Surface energy and mean nearest-neighbour distance across films that contain nickel

Below are surface energy and mean nearest-neighbour distance of 10 films that contain nickel. None of the values is measured. They were computed in SevenNet 0.13.0 with SevenNet-l3i5.

| crystal | crystal structure | film | surface energy (J/m²) | mean nearest-neighbour distance (Å) |
|---|---|---|---|---|
| NiRhAs(100) | P4/nmm | 3.6 Å | 1.2 | 2.3631 |
| NiCu5(100) | C2/m | 12.2 Å | 1.2 | 2.5275 |
| NiPdSi2(010) | Pmn2_1 | 10.7 Å | 1.3 | 2.3524 |
| Al3NiCu(11-20) | P-3m1 | 8.1 Å | 1.3 | 2.4240 |
| Al3NiPt(11-20) | P3m1 | 4.1 Å | 1.4 | 2.4554 |
| ZnNi(110) | P4/mmm | 5.8 Å | 1.4 | 2.4843 |
| TaNi3(100) | Pmmn | 8.5 Å | 1.6 | 2.5072 |
| FeNi2Pt(11-20) | P-6m2 | 6.6 Å | 2.0 | 2.3967 |
| FeNi(11-20) | R-3m | 5.0 Å | 2.0 | 2.3871 |
| Fe2Ni(001) | I4/mmm | 11.1 Å | 2.3 | 2.4603 |

The surface energy and the mean nearest-neighbour distance show no clear relation in this table. The largest mean nearest-neighbour distance belongs to NiCu5(100), at 2.5275 Å. The smallest belongs to NiPdSi2(010), at 2.3524 Å.